I ran PBEsol calculations in GPAW for 12 crystals of four elements, and the table collects the resulting reflectance at 589 nm and onset of strong absorption.

| crystal | reflectance at 589 nm (%) | onset of absorption above 10 per μm (eV) |
|---|---|---|
| CdCu2SiTe4 (Ama2) | 35 | 1.1 |
| MgSn2SeS2 (I4/mmm) | 49 | 1.3 |
| ZnBeSn2As4 (I-42m) | 41 | 1.5 |
| CaMg2PN (P4/mmm) | 33 | 1.6 |
| CdCu2SiSe4 (I-42m) | 32 | 1.7 |
| MgPb2SeS2 (I4/mmm) | 44 | 1.9 |
| ZrZnAg2Se4 (I-42m) | 38 | 2.0 |
| BaTi2PbO6 (P4mm) | 24 | 3.0 |
| Li2GaInS4 (I-42m) | 20 | 3.2 |
| TaAlPb2O6 (P4/mmm) | 23 | 3.3 |
| ZrSnPb2O6 (P4/mmm) | 22 | 3.4 |
| Mg4ZnCdO6 (P-3m1) | 12 | 3.8 |

Crystals with a higher reflectance at 589 nm tend to have a lower onset of strong absorption, though this is a tendency rather than a strict rule. MgPb2SeS2 goes against this. Its reflectance at 589 nm is higher than that of CdCu2SiTe4 (44 % against 35 %), yet its onset of strong absorption is higher (1.9 eV against 1.1 eV). Another exception shows up when ZrZnAg2Se4 is compared with CaMg2PN. The reflectance at 589 nm of ZrZnAg2Se4 is higher, 38 % against 33 %, yet its onset of strong absorption is higher: 2.0 eV for ZrZnAg2Se4 and 1.6 eV for CaMg2PN. MgSn2SeS2 has the highest reflectance at 589 nm, at 49 %, while Mg4ZnCdO6 has the lowest, at 12 %. If you take only the 4 crystals that contain oxygen, their mean reflectance at 589 nm is 20 %. For the others it is 36 %. One caveat: whether all of these crystals can be made is not something this kind of calculation answers, and some exist only on paper.